# Electron affinity, ionisation energy and minimum direct gap of sheets that contain sulfur

Calculations with HSE06@PBE in GPAW yielded the electron affinity, ionisation energy and minimum direct gap of 11 sheets that contain sulfur, which are listed below. Prior to these calculations, the geometries were relaxed with r2SCAN+D3(BJ).

```
crystal                     form  electron affinity (eV)  ionisation energy (eV)  minimum direct gap (eV)
Mo2Se3S                 2 layers                    3.49                   5.075                    1.903
WS2                     2 layers                    3.54                   5.515                    2.317
Bi2Te2S  turned 180°, Te over Te                    4.33                   5.543                    1.412
SiS2                    2 layers                    3.56                   6.261                    3.121
ZrS3                    2 layers                    4.34                   6.492                    2.171
InS                     2 layers                    4.41                   6.587                    2.194
HfS2                    3 layers                    4.78                   6.910                    2.975
ZrS2                    4 layers                    4.89                   6.912                    2.773
ZrHfS4                  2 layers                    4.79                   6.949                    2.155
HfSn3S8                 3 layers                    5.55                   7.286                    1.845
SnS2                single layer                    4.91                   7.342                    2.718
```

Among the crystals considered, SiS2 has the largest minimum direct gap (3.121 eV) and Bi2Te2S the smallest (1.412 eV). A comparison of the ionisation energy with the minimum direct gap reveals no clear trend for the crystals listed. Despite a similar ionisation energy, 7.286 eV for HfSn3S8 and 7.342 eV for SnS2, the two crystals differ considerably in minimum direct gap: 1.845 eV and 2.718 eV.